## Surface energy and mean nearest-neighbour distance in films with (11-20) faces

For 10 films with (11-20) faces, the table gives the surface energy and mean nearest-neighbour distance as calculated with PBE in VASP.

```
crystal          crystal structure   film  surface energy (J/m²)  mean nearest-neighbour distance (Å)
CrN(11-20)                 WC type  5.4 Å                   2.48                               1.9292
Si3SnC4(11-20)                 R3m  8.1 Å                   2.10                               1.8799
TiSiC2(11-20)                  R3m  4.8 Å                   2.06                               1.8816
MgNiO2(11-20)                 R-3m  7.5 Å                   1.86                               2.0316
La2LuYO6(11-20)               P3m1  5.7 Å                   1.06                               2.1873
Si6SnPb(11-20)                 R3m  8.2 Å                   0.68                               2.4540
AuPdSn2(11-20)               P-3m1  4.2 Å                   0.60                               2.7198
ZnCuSe2(11-20)                 R3m  7.9 Å                   0.35                               2.3623
Pb2SeS(11-20)                 R-3m  8.6 Å                   0.24                               2.7921
BaHfO2(11-20)                  R3m  7.4 Å                   0.02                               2.1229
```

Crystals with a higher surface energy mostly have a smaller mean nearest-neighbour distance. Si6SnPb(11-20) and BaHfO2(11-20) break the tendency. The surface energy is higher for Si6SnPb(11-20) (0.68 J/m², against 0.02 J/m²), while the mean nearest-neighbour distance is larger for Si6SnPb(11-20) (2.4540 Å, against 2.1229 Å).